### Crystals of four elements: calculated basal-plane lattice thermal conductivity at 300 K and density

The table lists the basal-plane lattice thermal conductivity at 300 K and density of 11 crystals of four elements, as calculated with PET-MAD-S 1.6 in UPET.

```
crystal      structure  basal-plane lattice thermal conductivity at 300 K (W/(m K))  density (g/cm³)
Al3SbAsP          P3m1                                                           36             3.53
AlGa3As2P2         R3m                                                           38             4.32
Cu2ZnSnS4        I-42m                                                            8             4.59
Al2GaIn2As5        R3m                                                           22             4.82
YAl2InN4           I-4                                                           22             4.91
ZnBeTeSe          P3m1                                                           22             5.10
Ga7Sb2As4P         R3m                                                           22             5.23
CuGeAsSe           R3m                                                           13             5.50
Zr2SiGeO8          I-4                                                           13             5.60
Cd2HgSeS2        I-4m2                                                            1             5.88
GaInAg2O4        P-3m1                                                           10             7.23
```

Crystals with a higher basal-plane lattice thermal conductivity at 300 K tend to have a lower density. This tendency is not followed by Ga7Sb2As4P and Cu2ZnSnS4. Although Ga7Sb2As4P has the higher basal-plane lattice thermal conductivity at 300 K (22 W/(m K), compared with 8 W/(m K) for Cu2ZnSnS4), its density of 5.23 g/cm³ is higher than the 4.59 g/cm³ of Cu2ZnSnS4. The highest basal-plane lattice thermal conductivity at 300 K in the table is found for AlGa3As2P2 (38 W/(m K)), the lowest for Cd2HgSeS2 (1 W/(m K)). Some of these crystals exist only on paper, and calculations of this kind do not show whether all of them can be made.